Results for crystals that contain carbon: formation energy and transverse speed of sound

We calculated formation energy and transverse speed of sound for 16 crystals that contain carbon. The runs used MACE-MPA-0 in MACE 0.3.16. Results are in the table. The calculations say nothing about whether all these crystals can be made. Some exist only on paper.

```json
[
  {"crystal": "Si7SnC8", "structure": "F-43m", "formation energy (eV/atom)": -0.0888, "transverse speed of sound (km/s)": 5.990},
  {"crystal": "Ti3VCN3", "structure": "Amm2", "formation energy (eV/atom)": -1.4379, "transverse speed of sound (km/s)": 5.649},
  {"crystal": "Ti3Nb2C2N3", "structure": "Imm2", "formation energy (eV/atom)": -1.1974, "transverse speed of sound (km/s)": 4.996},
  {"crystal": "Ta3Nb3B4C2", "structure": "P-3m1", "formation energy (eV/atom)": -0.6145, "transverse speed of sound (km/s)": 4.273},
  {"crystal": "ZrHf3C4", "structure": "Pm-3m", "formation energy (eV/atom)": -0.9864, "transverse speed of sound (km/s)": 4.263},
  {"crystal": "Ta2VMoC4", "structure": "C2/m", "formation energy (eV/atom)": -0.4111, "transverse speed of sound (km/s)": 4.116},
  {"crystal": "HfTa4C5", "structure": "Immm", "formation energy (eV/atom)": -0.7481, "transverse speed of sound (km/s)": 4.002},
  {"crystal": "TiVSiC", "structure": "R3m", "formation energy (eV/atom)": -0.6023, "transverse speed of sound (km/s)": 3.918},
  {"crystal": "NbAl5C6", "structure": "C2/m", "formation energy (eV/atom)": 0.2579, "transverse speed of sound (km/s)": 3.910},
  {"crystal": "Si8Ge3C5", "structure": "I-4m2", "formation energy (eV/atom)": 0.2235, "transverse speed of sound (km/s)": 3.769},
  {"crystal": "TiVC", "structure": "P3m1", "formation energy (eV/atom)": -0.5573, "transverse speed of sound (km/s)": 3.726},
  {"crystal": "Fe8CN", "structure": "Fm-3m", "formation energy (eV/atom)": 0.0213, "transverse speed of sound (km/s)": 3.632},
  {"crystal": "TaWC2", "structure": "P4/mmm", "formation energy (eV/atom)": -0.1986, "transverse speed of sound (km/s)": 3.272},
  {"crystal": "AlWMoC", "structure": "P3m1", "formation energy (eV/atom)": -0.0647, "transverse speed of sound (km/s)": 3.088},
  {"crystal": "Si4Ge3Sn3PbC5", "structure": "Pm", "formation energy (eV/atom)": 0.4630, "transverse speed of sound (km/s)": 2.416},
  {"crystal": "VWC2", "structure": "P-4m2", "formation energy (eV/atom)": 0.1518, "transverse speed of sound (km/s)": 1.746}
]
```

The trend is negative. Crystals whose transverse speed of sound is higher usually show a lower formation energy. Si7SnC8 and HfTa4C5 go against this. Si7SnC8 has the higher transverse speed of sound (5.990 km/s against 4.002 km/s), yet its formation energy is higher: -0.0888 eV/atom against -0.7481 eV/atom. A similar transverse speed of sound does not mean a similar formation energy. TiVSiC and NbAl5C6 show 3.918 km/s and 3.910 km/s, but -0.6023 eV/atom and 0.2579 eV/atom.